For 12 point defects in crystals that contain platinum, the table gives the distance to the site's neighbours and change in volume per atom as calculated with PBE+D3(BJ) in the unnamed code.

| crystal | crystal structure | defect | mean distance to neighbours (Å) | change in volume (%) |
|---|---|---|---|---|
| PtSeS | C2/m | 25% Sb | 2.66 | 7.69 |
| TiPtSe4 | P-3m1 | Sb-doped, cell of 36 atoms | 2.68 | 2.28 |
| Pt5Se8S2 | P-3m1 | 12.5% Sb | 2.63 | 1.59 |
| Pt4TeSe6S | P3m1 | Bi-doped, cell of 48 atoms | 2.73 | 1.33 |
| Pt2Se3S | P3m1 | Cl-doped, cell of 36 atoms | 2.58 | 0.69 |
| Pt3SnSe6S2 | P3m1 | Sb-doped, cell of 48 atoms | 2.65 | 0.34 |
| VPtTe2Se2 | Pm | As-doped, cell of 24 atoms | 2.57 | -0.06 |
| Pt2TeSeS2 | Pm | Sb-doped, cell of 48 atoms | 2.65 | -0.11 |
| PtSnSe3S | P3m1 | Sb-doped, cell of 24 atoms | 2.66 | -0.65 |
| ZrPtSe2S2 | P-3m1 | P-doped, cell of 48 atoms | 2.56 | -1.01 |
| Pt2TeSe2S | Pm | 12.5% As | 2.53 | -1.13 |
| PtSe2 | CdI2 type | P-doped, cell of 27 atoms | 2.42 | -1.15 |

On the whole, the distance to the site's neighbours is larger where the change in volume per atom is larger. The tendency does not hold for Cl-doped Pt2Se3S and Sb-doped PtSnSe3S: Cl-doped Pt2Se3S has the larger change in volume per atom, 0.69 % against -0.65 %, but a smaller distance to the site's neighbours, 2.58 Å against 2.66 Å. For the change in volume per atom, the extremes are PtSeS with 25% Sb at 7.69 % and P-doped PtSe2 at -1.15 %.